# Exercise: net spin moment per atom and formation energy for a set of crystals that contain palladium

The values in the table were not taken from experiment but calculated with PBE+U in VASP 6.6.1: they gave the net spin moment per atom and formation energy of 18 crystals that contain palladium.

```
crystal,net moment per atom (μB),formation energy (eV/atom)
K2Co3PdO6 (C2/m),0.250,-1.31
CsFePdF5 (Imma),0.000,-2.36
CsCoPdF5 (Imma),0.000,-2.27
KFePdF5 (Imma),0.000,-2.35
V3Pd2O9 (Cc),0.071,-1.77
MgMnPdO4 (Imma),0.000,-1.89
FeCuPdF6 (P4_2nm),0.333,-1.93
NiPd2F6 (Cmce),0.222,-1.65
Eu2Pd4Bi5 (P2_1/m),1.293,-0.51
GdGaPd (Pbcm),2.452,-0.78
Gd2Pd2Sn (P4/mbm),2.922,-0.87
RbFePdF5 (Imma),0.000,-2.36
GdPd3P (P4/nmm),1.425,-0.88
KGdPdO3 (C2/m),1.167,-2.31
Eu4Au9Pd13 (P-6m2),1.081,-0.29
NaFePdF6 (P4_2nm),0.333,-2.35
LiVPdO4 (Imma),0.000,-1.89
Na4CrPdO5 (Cmcm),0.182,-1.71
```

- A useful comparison was that of Gd2Pd2Sn with GdPd3P. Their formation energies of -0.87 eV/atom and -0.88 eV/atom were almost equal, while their net spin moments per atom of 2.922 μB and 1.425 μB were not.
- When the crystals were compared by formation energy and by net spin moment per atom, a higher formation energy was mostly matched by a larger net spin moment per atom.
- One exception was Na4CrPdO5. Its formation energy of -1.71 eV/atom was higher than the -2.31 eV/atom of KGdPdO3, but its net spin moment per atom of 0.182 μB was smaller than the 1.167 μB of KGdPdO3.
- Another departure appeared when MgMnPdO4 was compared with NaFePdF6. Although MgMnPdO4 had a higher formation energy (-1.89 eV/atom versus -2.35 eV/atom), the net spin moment per atom we obtained for it, 0.000 μB, was smaller than that of NaFePdF6, which was 0.333 μB.